## Crystals of four elements: formation energy, volume per atom and density

I calculated the formation energy, volume per atom and density of 14 crystals of four elements with r2SCAN, running VASP, and set out the values in the table below. Unlike the other columns, the mean atomic mass requires no calculation of the kind described here, since it is fixed by the formula.

```
crystal      structure  formation energy (eV/atom)  volume per atom (Å³)  mean atomic mass (u)  density (g/cm³)
HfGe3Sn2S9        Cmmm                     -0.1634                 25.18                    61            4.055
Al2InAs2N         Imm2                     -0.4422                 19.64                    55            4.687
Al12CuAgIr2       P3m1                     -0.3063                 16.02                    55            5.699
CdAg2SiTe4       I-42m                     -0.2213                 31.53                   108            5.705
InAgTeSe            Pc                     -0.4373                 31.00                   107            5.748
Ba2SrTi3O9        Cmmm                     -3.4630                 12.51                    43            5.749
InGe2SbTe5          Cm                     -0.1212                 31.86                   113            5.905
CdCu2GeTe4         I-4                     -0.2199                 28.75                   103            5.938
NbV2CN2             Pm                     -0.9024                 10.31                    39            6.306
Sr3HfNb2O9      P4/mmm                     -3.3283                 13.40                    51            6.373
SnPbSeS            R3m                     -0.5497                 26.76                   109            6.779
W2Mo2Si5Ge3       Amm2                     -0.2093                 14.03                    76            9.053
Ti4TaW3C4           Cm                     -0.4985                 12.81                    81           10.496
TaNbW5Mo           R3m                     -0.0690                 16.36                   161           16.358
```

The volume per atom ranges from 10.31 Å³ for NbV2CN2 to 31.86 Å³ for InGe2SbTe5. A higher mean atomic mass goes, in most cases, with a larger volume per atom. A counterexample: TaNbW5Mo (mean atomic mass 161 u, volume per atom 16.36 Å³) and InAgTeSe (mean atomic mass 107 u, volume per atom 31.00 Å³). The mean atomic mass of TaNbW5Mo is higher, yet its volume per atom is smaller. I find another exception in Ti4TaW3C4 and Al2InAs2N. With a mean atomic mass of 81 u, Ti4TaW3C4 exceeds Al2InAs2N (55 u), but the volume per atom of Ti4TaW3C4, 12.81 Å³, is smaller than the 19.64 Å³ found for Al2InAs2N. If I take only the 4 crystals that contain tellurium, the mean volume per atom comes to 30.79 Å³. The remaining crystals give a mean of 16.70 Å³.

Whether all of these crystals can be synthesised is not something these calculations reveal, and some of them exist only on paper.